# Density of states near the Fermi level and work function of films that contain niobium

The following data cover 10 films that contain niobium. For each crystal they give the density of states near the Fermi level and work function, calculated with PBE in CP2K. The atomic positions and cell shapes had been optimised with PBEsol in advance.

\begin{tabular}{lrrrr}
\hline
crystal & crystal structure & film & DOS within 0.2 eV of the Fermi level (states/eV per atom) & work function (eV) \\
\hline
TaNb3(110) & Fm-3m & 6.9 Å & 1.3 & 4.819 \\
NbCd3(111) & – & 12 Å, Cd at the surface & 1.0 & 4.058 \\
NbMo5(010) & Cmmm & 4.5 Å & 1.0 & 4.542 \\
Nb3V(100) & Pmma & 4.8 Å & 0.9 & 3.781 \\
NbSn2(010) & Fddd & 7.4 Å & 0.7 & 4.176 \\
NbWO4(010) & Cmmm & 14.1 Å & 0.5 & 5.068 \\
Nb5CN4(110) & I4/m & 9.9 Å & 0.4 & 3.270 \\
Ti2NbCN2(001) & Immm & 18.3 Å & 0.4 & 3.193 \\
NbC(110) & rock salt & 9.4 Å & 0.4 & 3.758 \\
Ta3Nb2C5(010) & Immm & 4.4 Å & 0.3 & 3.464 \\
\hline
\end{tabular}

- In most cases, a larger work function goes with a higher density of states near the Fermi level.
- One exception concerns NbWO4(010) and NbCd3(111). Of the two, NbWO4(010) has the larger work function, at 5.068 eV compared with 4.058 eV. Its density of states near the Fermi level of 0.5 states/eV per atom is nevertheless lower than the 1.0 states/eV per atom found for NbCd3(111).
- Averaged over the 4 crystals that contain carbon, the work function is 3.421 eV. For the rest of the table the mean is 4.407 eV.